VASP calculations at the PBE level gave the density and volume per atom of the 12 crystals that contain bismuth listed here. Mean atomic masses are taken from the formula and were not calculated.

```
crystal              density (g/cm³)  volume per atom (Å³)  mean atomic mass (u)
SnBi2O (P-3m1)                 9.784                 23.45                   138
Bi2O (I4/mmm)                  9.604                 25.01                   145
Ta2Bi2O (P6/mmm)               8.618                 30.67                   159
HfBiH2 (P6/mmm)                8.550                 18.91                    97
BiO (P6mm)                     8.038                 23.24                   112
GaInBi2 (P-4m2)                6.788                 36.85                   151
Si3Bi2TeSe2 (P-3m1)            6.008                 27.21                    98
Ti2BiO3 (P-3m1)                5.923                 16.48                    59
GeBiS2Br (P4/mmm)              5.865                 24.10                    85
Al3BiO3 (P1)                   5.316                 15.08                    48
BiS4 (P-43m)                   4.762                 23.52                    67
Al3BiO3 (P31m)                 3.998                 20.05                    48
```

The highest density belongs to SnBi2O, the lowest to Al3BiO3 (P31m). Density and mean atomic mass mostly rise together here. One exception: SnBi2O has a higher density than Ta2Bi2O (9.784 g/cm³ against 8.618 g/cm³), while its mean atomic mass is lower (138 u against 159 u). Ta2Bi2O is less dense than SnBi2O although its atoms are heavier, because they take up more room: 30.67 Å³ per atom against 23.45 Å³. Density is mean atomic mass divided by volume per atom, so this accounts for the difference. Another pair runs against the tendency: HfBiH2 has the higher density (8.550 g/cm³, against 6.788 g/cm³ for GaInBi2) but the lower mean atomic mass (97 u, against 151 u). Since density is mean atomic mass over volume per atom, GaInBi2 is less dense than HfBiH2 when its larger volume per atom (36.85 Å³ against 18.91 Å³) outweighs its heavier atoms, which is the case here. Ta2Bi2O (8.618 g/cm³) and HfBiH2 (8.550 g/cm³) nearly match in density. In mean atomic mass they differ clearly, 159 u against 97 u. Volumes from PBE tend to be slightly above measured ones, which makes the densities slightly too low.